The following table gives the band gaps of 9 crystals that contain silver, as calculated in GPAW 26.7.0 with HSE06@PBE. All calculations used structures that had been relaxed beforehand with PBEsol. Unlike the other columns, the mean atomic mass comes from the formula alone, not from the calculations.

<table>
<tr><th>crystal</th><th>mean atomic mass (u)</th><th>band gap (eV)</th></tr>
<tr><td>Ag4BrCl3 (Pm-3m)</td><td>77</td><td>2.0</td></tr>
<tr><td>K3AgBr4 (Pm-3m)</td><td>68</td><td>2.7</td></tr>
<tr><td>AgBiF4 (Pmn2_1)</td><td>65</td><td>4.0</td></tr>
<tr><td>NaAgCl2 (R3m)</td><td>50</td><td>3.5</td></tr>
<tr><td>AgAsF4 (Pmn2_1)</td><td>43</td><td>4.1</td></tr>
<tr><td>AgSbF4 (Pmn2_1)</td><td>51</td><td>4.2</td></tr>
<tr><td>AlCd2AgS4 (Pmn2_1)</td><td>61</td><td>2.6</td></tr>
<tr><td>Ba2LaAg5Se6 (C2/m)</td><td>102</td><td>2.1</td></tr>
<tr><td>NaAgBrCl (R3m)</td><td>62</td><td>3.6</td></tr>
</table>

In most cases, a higher mean atomic mass goes together with a smaller band gap. Comparing AgBiF4 with NaAgCl2 shows an exception. The mean atomic mass of AgBiF4 is higher (65 u against 50 u), while its band gap is larger (4.0 eV against 3.5 eV). AlCd2AgS4 and NaAgBrCl have nearly the same mean atomic mass (61 u and 62 u), yet their values of band gap differ clearly: 2.6 eV and 3.6 eV.